### Antimony interstitials and their calculated defect formation energy and maximum shift of a host atom

Using UPET at the PET-OMat-S level, the defect formation energy and maximum shift of a host atom were computed for 11 antimony interstitials, and the table below reports them.

```
crystal	crystal structure	defect	defect formation energy (eV)	max. shift of a host atom (Å)
Al5SbAs2P2	Imm2	Sb interstitial, cell of 31 atoms	3.550	1.22
Al4Sb3P	P-42m	Sb interstitial, −1% biaxial strain in the (001) plane, cell of 33 atoms	2.995	1.28
Ga2SbAs	P-4m2	Sb interstitial, cell of 33 atoms	2.722	1.45
AlIn4SbAs4	R3m	Sb interstitial, cell of 31 atoms	2.832	1.85
B3SbP2	P3m1	Sb interstitial, cell of 25 atoms	7.289	1.96
PtSb2	Pa-3	Sb interstitial, cell of 49 atoms	3.383	2.00
Ga2SbP	R3m	Sb interstitial, cell of 29 atoms	2.571	2.07
GaSb	zinc blende	Sb interstitial, cell of 33 atoms	2.607	2.13
NiSb2	Pnnm	Sb interstitial, cell of 25 atoms	2.560	2.35
MnIrSb	half-Heusler	Sb interstitial, cell of 25 atoms	0.689	2.52
BaPtSb	P-6m2	Sb interstitial, cell of 25 atoms	1.382	2.69
```

The highest defect formation energy in this set belongs to the Sb interstitial in B3SbP2 (7.289 eV), and the lowest defect formation energy belongs to the Sb interstitial in MnIrSb (0.689 eV). In general, a larger maximum shift of a host atom goes along with a lower defect formation energy in these crystals, with some exceptions. The comparison between the Sb interstitial in B3SbP2 and the Sb interstitial in Al4Sb3P departs from this pattern, since the Sb interstitial in B3SbP2 has the larger maximum shift of a host atom, 1.96 Å against 1.28 Å, while its defect formation energy is higher, 7.289 eV against 2.995 eV. A mean defect formation energy of 4.101 eV is found for the 4 crystals that contain phosphorus, and one of 2.311 eV for the remaining crystals.

The defects are neutral, and their energies refer to atoms exchanged with the pure elements.